We calculated the band gaps of 9 crystals that contain selenium with PBE0@PBE, using GPAW 26.7.0, and the results are given below. Structural relaxation had been done separately, with PBEsol. The mean atomic mass was not a calculated result but followed from the formula.

| crystal | band gap (eV) | mean atomic mass (u) |
|---|---|---|
| MgZnSe2 (R3m) | 3.34 | 61.91 |
| Sr2SeSO6 (Pm) | 5.99 | 38.23 |
| Pb6Te4SeS (Cmmm) | 1.21 | 155.39 |
| MgSe (zinc blende) | 4.25 | 51.64 |
| Cd4Pb4SeS7 (Cm) | 2.61 | 98.86 |
| Mg6TeSeS4 (P3) | 4.33 | 40.05 |
| SrSe (rock salt) | 3.77 | 83.30 |
| Zn2SeS (R3m) | 3.31 | 60.45 |
| Pb3SeS2 (I4/mmm) | 1.15 | 127.45 |

A larger band gap tended to go with a lower mean atomic mass. One exception was SrSe: its band gap was larger than that of Zn2SeS (3.77 eV against 3.31 eV), yet its mean atomic mass was higher (83.30 u against 60.45 u). The mean band gap was 1.66 eV for the 3 crystals that contain lead, against 4.17 eV for the rest. Sr2SeSO6 had the largest band gap, 5.99 eV, and Pb3SeS2 the smallest, 1.15 eV.

The calculations gave no answer on whether each of these crystals can be made. Some have been described only on paper.